**Point defects in crystals that contain nitrogen: calculated outward shift of the neighbours and maximum shift of a host atom**

I ran MACE-MPA-0 calculations in MACE 0.3.16 for 13 point defects in crystals that contain nitrogen, and the table below gives the outward shift of the neighbours and maximum shift of a host atom that came out of them.

\begin{tabular}{lrrrr}
\hline
crystal & crystal structure & defect & mean outward shift of neighbours (Å) & max. shift of a host atom (Å) \\
\hline
GaAl3N4 & P-42m & Ga vacancy, −3\% biaxial strain in the (001) plane, cell of 31 atoms & 0.1 & 0.14 \\
YN & rock salt & Y vacancy, cell of 31 atoms & 0.2 & 0.17 \\
Zr4C3N & Pm-3m & N vacancy, cell of 31 atoms & 0.1 & 0.09 \\
Zr4CrN5 & Immm & Zr vacancy (site 1 of 2), cell of 29 atoms & 0.1 & 0.09 \\
Ta2NbN3 & P-6 & Ta-on-Nb antisite, cell of 36 atoms & 0.0 & 0.02 \\
NbN & WC type & Nb vacancy, cell of 35 atoms & 0.1 & 0.10 \\
Nb2N & P-31m & N vacancy (site 1 of 2), cell of 26 atoms & 0.0 & 0.02 \\
Ga4PN3 & P-43m & N-on-P antisite, cell of 64 atoms & -0.2 & 0.24 \\
Si3Ge3N8 & P-6 & Ge vacancy, cell of 41 atoms & 0.0 & 0.16 \\
Sc2InN3 & P-3m1 & In-on-Sc antisite, cell of 24 atoms & 0.0 & 0.06 \\
YScIn2N4 & Pmm2 & N vacancy (site 1 of 4), cell of 31 atoms & 0.0 & 0.04 \\
ScInN2 & P-3m1 & Sc vacancy (site 1 of 2), cell of 35 atoms & 0.2 & 0.18 \\
GaInN2 & P3m1 & N vacancy (site 4 of 8), cell of 47 atoms & -0.1 & 0.19 \\
\hline
\end{tabular}

The mean maximum shift of a host atom is 0.19 Å for the 3 crystals that contain gallium and 0.09 Å for all the others. Sorting the table by maximum shift of a host atom does not bring the outward shift of the neighbours into any recognisable order.